Here are 9 crystals that contain arsenic with their minimum direct gaps. None of these numbers were measured. They come from evGW0@r2SCAN calculations run in VASP 6.6.1. These calculations start from structures that were already relaxed with r2SCAN. The mean atomic mass is simply worked out from the chemical formula, not from the calculations.

```
crystal            mean atomic mass (u)  minimum direct gap (eV)
GaIn6As7 (R3)                      91.6                     0.40
AlGa2In2As5 (R3m)                  77.1                     0.95
AlIn2AsP2 (Cm)                     65.6                     1.81
AlInBAs3 (Cm)                      62.9                     1.31
Sc2In2As3F3 (C2)                   60.1                     1.05
BeGeAs2 (I-42d)                    57.9                     1.75
Al3As2P (I-4m2)                    43.6                     2.67
AsNO (Cc)                          35.0                     5.84
B2AsP (Cm)                         31.9                     2.12
```

- Sort the crystals by minimum direct gap, and the mean atomic mass mostly falls as you go.
- Not every crystal fits. AlIn2AsP2 has a larger minimum direct gap than Sc2In2As3F3, 1.81 eV against 1.05 eV. Yet its mean atomic mass is higher, 65.6 u against 60.1 u.
- The minimum direct gap ranges from 0.40 eV for GaIn6As7 up to 5.84 eV for AsNO.